### Films with (11-20) faces and their calculated work function and density of states near the Fermi level

The table lists the work function and density of states near the Fermi level of 8 films with (11-20) faces. All values were calculated with r2SCAN in the unnamed plane-wave code. The structures used here were not relaxed with the same method. Their relaxation had been done with LDA.

```
crystal          crystal structure                    film  work function (eV)  DOS within 0.2 eV of the Fermi level (states/eV per atom)
Co2Pt3Ir(11-20)                  –  8 Å, Ir at the surface                5.11                                                        0.9
CoPt(11-20)                      –  8 Å, Co at the surface                4.78                                                        1.0
FeCo2Pt3(11-20)                  –  8 Å, Fe at the surface                4.75                                                        0.8
NiCu3(11-20)                  R-3m                   6.2 Å                4.44                                                        0.6
WMoN2(11-20)                  P3m1                   4.2 Å                4.08                                                        0.4
TaNbC2(11-20)                P-6m2                   9.0 Å                3.92                                                        0.5
CaMn2AsP(11-20)               P3m1                   3.7 Å                3.51                                                        0.6
HfTiTaN3(11-20)               P3m1                   6.1 Å                3.31                                                        0.5
```

No crystal in the table has a density of states near the Fermi level above that of CoPt(11-20), which is 1.0 states/eV per atom. None has a density of states near the Fermi level below that of WMoN2(11-20), which is 0.4 states/eV per atom. The table shows a tendency. The density of states near the Fermi level mostly grows with the work function. WMoN2(11-20) and CaMn2AsP(11-20) go against this tendency. The work function of WMoN2(11-20) is larger, at 4.08 eV against 3.51 eV. Yet its density of states near the Fermi level is lower, at 0.4 states/eV per atom against 0.6 states/eV per atom. The 3 crystals that contain platinum have a mean density of states near the Fermi level of 0.9 states/eV per atom. The remaining crystals have a mean of 0.5 states/eV per atom.